The table lists the lattice parameter a and bulk modulus of 7 crystals of the Cu3Au type, calculated with PBE in Quantum ESPRESSO. Mean atomic mass: from the formula, not computed.

| crystal | a (Å) | bulk modulus (GPa) | mean atomic mass (u) |
|---|---|---|---|
| FeNi3 | 3.55 | 197.50 | 58.0 |
| CuPd3 | 3.88 | 164.52 | 95.7 |
| FePd3 | 3.89 | 171.35 | 93.8 |
| FePt3 | 3.91 | 231.49 | 160.3 |
| Pd3Sn | 4.04 | 153.52 | 109.5 |
| Ag3Bi | 4.38 | 72.94 | 133.1 |
| Hf3Ti | 4.40 | 103.02 | 145.8 |

FePt3 has the highest bulk modulus in the table (231.49 GPa), and Ag3Bi has the lowest bulk modulus (72.94 GPa). Where the bulk modulus is higher, the lattice parameter a is usually smaller.

Compare FePt3 and CuPd3: bulk modulus 231.49 GPa against 164.52 GPa, lattice parameter a 3.91 Å against 3.88 Å. Despite the higher bulk modulus, FePt3 has the larger lattice parameter a. FeNi3 197.50 GPa, FePd3 171.35 GPa, FePt3 231.49 GPa: one element replaced down the group, the bulk modulus not monotonic. Of the listed crystals, 3 contain iron. Their mean bulk modulus is 200.11 GPa, against 123.50 GPa for the remainder.